**Results for crystals of four elements (formation energy, volume per atom and density)**

I calculated the formation energy, volume per atom and density of 11 crystals of four elements with PBE, using Quantum ESPRESSO 7.5, and the values are collected in the table below. Unlike the other columns, the mean atomic mass needs no calculation. The formula determines it.

```
crystal,structure,formation energy (eV/atom),volume per atom (Å³),density (g/cm³),mean atomic mass (u)
MnFeNiPd,Pmmm,-0.019,13.16,8.7,68.97
Hf2Ti3Mo3N8,Pm,-1.155,10.49,8.9,56.28
TaReSb2O8,I-4,-1.577,13.22,7.7,61.56
KHf2AlO6,P4/mmm,-2.386,13.48,6.4,51.91
CsLaNi4As4,C2/m,-0.474,19.97,6.7,80.63
Zr3HfV2Re6,P3m1,-0.391,17.24,13.4,139.28
Sc2FeRuO6,R3,-2.228,11.19,5.1,34.28
Ti2CrMo3N6,P-31m,-0.836,9.61,7.5,43.30
MnCoNiPt,Pmmm,-0.149,12.69,12.0,91.91
Cs2YAuCl6,Fm-3m,-1.766,31.85,4.0,76.44
Ga3InCu4O8,P-3m1,-1.222,12.04,6.1,44.14
```

There is a loose tendency for crystals with a higher formation energy to have a higher density too. Compare MnFeNiPd with Zr3HfV2Re6. The formation energy of MnFeNiPd is −0.019 eV/atom, that of Zr3HfV2Re6 −0.391 eV/atom, but the density of MnFeNiPd, 8.7 g/cm³, is lower than that of Zr3HfV2Re6, 13.4 g/cm³. A further case is CsLaNi4As4 compared with Hf2Ti3Mo3N8. With −0.474 eV/atom against −1.155 eV/atom, CsLaNi4As4 has a higher formation energy, though its density is lower, at 6.7 g/cm³ for CsLaNi4As4 and 8.9 g/cm³ for Hf2Ti3Mo3N8. I averaged the formation energy separately: −0.214 eV/atom for the 3 crystals that contain nickel, and −1.445 eV/atom for the rest. MnFeNiPd comes out on top in formation energy at −0.019 eV/atom, while KHf2AlO6 sits at the bottom with −2.386 eV/atom.